**Crystals that contain silicon, with mean nearest-neighbour distances**

Listed: mean nearest-neighbour distances of 10 crystals that contain silicon, computed with PBEsol in GPAW. The mean atomic mass is given by the chemical formula alone and was not calculated.

| crystal | structure | mean atomic mass (u) | mean nearest-neighbour distance (Å) |
|---|---|---|---|
| Si2GeC | Cmm2 | 35.2 | 2.0613 |
| AgSiB | P6_3/mmc | 48.9 | 2.2661 |
| TaNi6Si4 | P-6m2 | 58.7 | 2.2821 |
| Fe4Si3Ge | R3 | 47.5 | 2.2902 |
| Co3NiRuSi10 | Imm2 | 41.2 | 2.3106 |
| TiNi2RuSi8 | Cmmm | 40.9 | 2.3619 |
| Si5Ge6Pb | P3m1 | 65.3 | 2.4258 |
| Si7Pb5 | P3m1 | 102.7 | 2.5383 |
| Zr2TiWSi4 | Pmm2 | 65.8 | 2.5855 |
| Ti5W3Si6Ge2 | Pmm2 | 69.0 | 2.5974 |

Of all entries, Ti5W3Si6Ge2 has the largest mean nearest-neighbour distance (2.5974 Å) and Si2GeC the smallest (2.0613 Å). Where the mean nearest-neighbour distance is larger, the mean atomic mass is usually higher as well. The trend is not followed by TiNi2RuSi8 and AgSiB. The mean nearest-neighbour distance of TiNi2RuSi8 is larger (2.3619 Å, against 2.2661 Å for AgSiB), while the mean atomic mass of TiNi2RuSi8, at 40.9 u, is lower than the 48.9 u of AgSiB.